The table lists the calculated mean nearest-neighbour distance, density, density of states near the Fermi level and formation energy of 16 crystals that contain niobium. All values were obtained with r2SCAN in VASP.

```
crystal,structure,mean nearest-neighbour distance (Å),density (g/cm³),DOS within 0.2 eV of the Fermi level (states/eV per atom),formation energy (eV/atom)
Nb2SiAs,P6_3/mmc,2.552,6.8,0.395,-0.5432
Hf2Nb3C5,R-3m,2.260,9.9,0.285,-0.9153
Nb2CrCN2,P-3m1,2.142,7.4,0.273,-0.9113
TaNb3C2N2,Pm,2.225,9.5,0.505,-0.8534
TiNbN2,I4_1/amd,2.131,6.9,0.452,-1.5741
KLaNb2O6,I-42m,2.154,5.9,0.281,-3.0298
ZrTi3NbN5,I4mm,2.120,6.4,0.372,-1.7794
HfNb3Al2C2,P3m1,2.366,7.4,0.349,-0.6831
TiNbGe2,Cmmm,2.613,7.2,0.494,-0.3627
NbW3,Cmmm,2.741,16.3,0.370,-0.0471
HfTa2Nb2Ge5,R3m,2.614,9.9,0.441,-0.1749
Nb3Ge,Cu3Au type,2.890,8.5,0.846,-0.2448
Ti3Nb2N5,R-3m,2.143,6.6,0.388,-1.6515
BaNbAl2O6,I-42m,2.017,6.0,0.455,-2.8326
TiNbN2,P4/mmm,2.162,6.9,0.466,-1.5636
TiNb2N3,P-3m1,2.165,7.4,0.437,-1.4357
```

With -0.0471 eV/atom, NbW3 has the highest formation energy of all crystals in the table, whereas the formation energy of KLaNb2O6 is lowest, at -3.0298 eV/atom. In general, a higher formation energy is accompanied by a larger mean nearest-neighbour distance. One deviation from the trend is found when Nb2CrCN2 is compared with TiNbN2 (P4/mmm): with a higher formation energy (-0.9113 eV/atom against -1.5636 eV/atom), Nb2CrCN2 nevertheless has a mean nearest-neighbour distance that is smaller (2.142 Å against 2.162 Å).